Calculated formation energy, maximum zone-centre phonon frequency without LO shift and minimum optical phonon frequency of crystals of four elements

Here 6 crystals of four elements are set side by side by their formation energy, maximum zone-centre phonon frequency without LO shift and minimum optical phonon frequency. Every value was computed with r2SCAN using VASP.

| crystal | formation energy (eV/atom) | max. phonon at Γ, no LO shift (cm⁻¹) | min. optical phonon at Γ (cm⁻¹) |
|---|---|---|---|
| Ba2TaRuO6 (Fm-3m) | −2.783 | 790.32 | 123.3 |
| Si2GeSnO8 (Cmmm) | −2.297 | 893.16 | 170.7 |
| ScAl2GaN4 (P-42m) | −1.388 | 717.93 | 230.2 |
| TiVCN (P4/mmm) | −1.242 | 642.82 | 251.2 |
| AlGaIn2As4 (P-42m) | −0.449 | 338.92 | 56.1 |
| In3AsPN (Imm2) | −0.143 | 409.38 | 50.3 |

The formation energy spans a range from −2.783 eV/atom for Ba2TaRuO6 up to −0.143 eV/atom for In3AsPN. As a rule, crystals with a higher formation energy here have a lower maximum zone-centre phonon frequency without LO shift, though the pattern is not without exceptions.

The comparison between Si2GeSnO8 and Ba2TaRuO6 breaks the pattern. The formation energy is −2.297 eV/atom for Si2GeSnO8 and −2.783 eV/atom for Ba2TaRuO6, but the maximum zone-centre phonon frequency without LO shift of Si2GeSnO8, 893.16 cm⁻¹, is higher than the 790.32 cm⁻¹ found for Ba2TaRuO6. A mean formation energy of −0.924 eV/atom for the 3 crystals that contain nitrogen stands against −1.843 eV/atom for all the others.